Calculated values (LDA, VASP 6.6.1) of the density of states near the Fermi level, surface energy and work function are listed for 7 films that contain titanium.

\begin{tabular}{lrrrrr}
\hline
crystal & crystal structure & film & DOS within 0.2 eV of the Fermi level (states/eV per atom) & surface energy (J/m²) & work function (eV) \\
\hline
ZrTi4N5(110) & I4/mmm & 6.4 Å & 0.39 & 1.6 & 3.03 \\
TiN(001) & rock salt & 10.4 Å & 0.41 & 1.7 & 3.22 \\
TiCu(110) & P4/mmm & 3.7 Å & 1.55 & 2.0 & 4.05 \\
TiFe2(10-10) & P6\_3/mmc & 7.9 Å & 1.44 & 3.2 & 4.34 \\
TiSiGe(010) & C2/c & 8.3 Å & 0.55 & 1.8 & 4.70 \\
TiMnCo2(110) & Heusler & 6.0 Å & 0.99 & 2.6 & 4.78 \\
TiTaW2(010) & Cmm2 & 4.5 Å & 1.20 & 3.0 & 4.84 \\
\hline
\end{tabular}

Density of states near the Fermi level and surface energy mostly rise together: a higher density of states near the Fermi level usually means a higher surface energy. TiCu(110) and TiTaW2(010) go against this. TiCu(110) has the higher density of states near the Fermi level (1.55 states/eV per atom against 1.20 states/eV per atom), yet its surface energy is lower: 2.0 J/m² against 3.0 J/m². Density of states near the Fermi level: maximum 1.55 states/eV per atom (TiCu(110)), minimum 0.39 states/eV per atom (ZrTi4N5(110)).